Electron affinity and band gap of films that contain indium from calculation

We calculated the electron affinity and band gap of 13 films that contain indium with PBEsol in Quantum ESPRESSO 7.5, and the table collects the results.

```
crystal,crystal structure,film,electron affinity (eV),band gap (eV)
Sc3InN4(100),I4/mmm,6.8 Å,2.7,1.29
ScInO3(0001),R-3,9.6 Å,3.5,2.96
In3SbAs2(11-20),P3m1,4.4 Å,3.7,1.33
In2SbAs(11-20),R3m,4.5 Å,3.7,1.25
In3Sb2P(11-20),P3m1,4.5 Å,3.7,1.29
Ga2In3Sb2As3(11-20),R3m,8.6 Å,4.0,0.81
Al2In3As2P3(010),Cm,8.2 Å,4.1,1.22
Al2Ga2InAs5(100),I-4m2,8.1 Å,4.1,0.87
InAs(110),zinc blende,10.8 Å,4.2,0.62
Al2InP3(11-20),P3m1,7.9 Å,4.3,1.32
AlGaInN3(010),Cm,8.1 Å,4.3,1.09
AlIn3N4(11-20),P3m1,8.6 Å,4.8,0.62
AlIn2Cu3O6(100),C2/m,21.1 Å,5.5,0.21
```

Among these crystals, AlIn2Cu3O6(100) has the smallest band gap, 0.21 eV, while that of ScInO3(0001) is largest, 2.96 eV. The band gap and the electron affinity tend to move in opposite directions: a larger band gap usually means a smaller electron affinity. The tendency does not hold for Al2InP3(11-20) and Ga2In3Sb2As3(11-20). Although Al2InP3(11-20) has the larger band gap, 1.32 eV compared with 0.81 eV, its electron affinity of 4.3 eV is larger than the 4.0 eV of Ga2In3Sb2As3(11-20).